Crystals of space group Pmmm: volume per atom, maximum zone-centre phonon frequency without LO shift and Debye temperature

Here are 8 crystals of space group Pmmm with their volume per atom, maximum zone-centre phonon frequency without LO shift and Debye temperature. The values were calculated with MACE-MPA-0, using MACE 0.3.16. The mean atomic mass is fixed by the formula, so it is not something the calculations produced.

\begin{tabular}{lrrrr}
\hline
crystal & mean atomic mass (u) & volume per atom (Å³) & max. phonon at Γ, no LO shift (cm⁻¹) & elastic Debye temperature (K) \\
\hline
CoNiPtRu & 103.44 & 12.992 & 209.6 & 422.45 \\
TaNbO4 & 56.31 & 12.137 & 624.1 & 453.41 \\
ZrHfSiSnO8 & 45.38 & 11.739 & 837.7 & 555.88 \\
Sn2Pb2Te3Se & 139.20 & 32.863 & 123.9 & 176.70 \\
FeNiPt2 & 126.17 & 13.741 & 207.3 & 334.29 \\
Hf3Al5 & 83.80 & 17.886 & 323.1 & 389.45 \\
TaNbAl12Mo2 & 49.35 & 14.979 & 371.2 & 574.31 \\
Fe2CoNi2Pt3 & 109.16 & 13.224 & 240.3 & 379.23 \\
\hline
\end{tabular}

As a rough guide, the crystals whose mean atomic mass is higher are mostly the ones whose Debye temperature is lower. Compare CoNiPtRu with Hf3Al5: the mean atomic mass is 103.44 u for CoNiPtRu and 83.80 u for Hf3Al5, so CoNiPtRu has the higher mean atomic mass. Even so, its Debye temperature of 422.45 K is higher than the 389.45 K of Hf3Al5. Of the crystals in the table, TaNbAl12Mo2 has the highest Debye temperature (574.31 K) and Sn2Pb2Te3Se the lowest Debye temperature (176.70 K).